This table covers 16 crystals that contain oxygen. Its columns give the net spin moments per atom. The numbers come from PBE calculations run in CP2K. The crystal structures were relaxed before these calculations. This was done with another method, PBEsol. The average atomic mass is given for reference. It follows from the formula of each crystal.

| crystal | structure | net moment per atom (μB) | mean atomic mass (u) |
|---|---|---|---|
| MgTi4MnO8 | F-43m | 0.18 | 28.48 |
| FePb2TeO6 | Fm-3m | 0.42 | 69.38 |
| HfTi2MoO8 | Cmm2 | 0.17 | 41.51 |
| LaFeAs2O6 | R3m | 0.50 | 44.06 |
| La2GaRuO6 | P4/mmm | 0.07 | 54.46 |
| Sr2MgOsO6 | Fm-3m | 0.19 | 48.58 |
| Hf2MoGeO8 | Pmm2 | 0.00 | 54.46 |
| LiMnO2 | P-1 | 0.00 | 23.47 |
| La2NiO4 | I4/mmm | 0.15 | 57.22 |
| CoRh2O4 | spinel | 0.43 | 46.96 |
| ZnCuO2 | P-4m2 | 0.25 | 40.23 |
| SrVO3 | cubic perovskite | 0.00 | 37.31 |
| TiNbO4 | P-4m2 | 0.00 | 34.13 |
| V3WO8 | P2/m | 0.35 | 38.72 |
| VO2 | P2_1/c | 0.33 | 27.65 |
| MnTeO | I-4m2 | 0.00 | 66.18 |

Does the mean atomic mass depend on the net spin moment per atom here? The table gives no clear sign of it. Now split the table into two groups. 3 crystals contain manganese. Their mean net spin moment per atom is 0.06 μB. The remaining crystals have a mean net spin moment per atom of 0.22 μB.

A calculation does not prove that a crystal can be made. Some of these crystals exist only on paper.